Worked example on single layers: in-plane Young's modulus, effective electron mass, mean nearest-neighbour distance and effective hole mass

Using SIESTA with PBE, the in-plane Young's modulus, effective electron mass, mean nearest-neighbour distance and effective hole mass were calculated for each of 6 single layers, and the table records the results.

```
crystal	in-plane Young's modulus (N/m)	electron mass (mₑ)	mean nearest-neighbour distance (Å)	hole mass (mₑ)
HfSeS	74	0.39	2.601	0.209
PbBi2Te4	66	0.10	3.175	0.333
PtSnS4	77	0.55	2.448	0.505
MnI2	29	1.04	2.930	0.549
PbI2	13	0.30	3.287	1.283
YCl3	11	2.39	2.656	3.073
```

The table showed a tendency for the effective hole mass to be smaller in crystals whose in-plane Young's modulus was higher. This did not hold for PtSnS4 and HfSeS. Although the in-plane Young's modulus was higher for PtSnS4 (77 N/m) than for HfSeS (74 N/m), the effective hole mass of PtSnS4 (0.505 mₑ) was larger than that of HfSeS (0.209 mₑ). At one end of the range stood PtSnS4, with an in-plane Young's modulus of 77 N/m, the highest in-plane Young's modulus in the table. At the other end stood YCl3, with 11 N/m.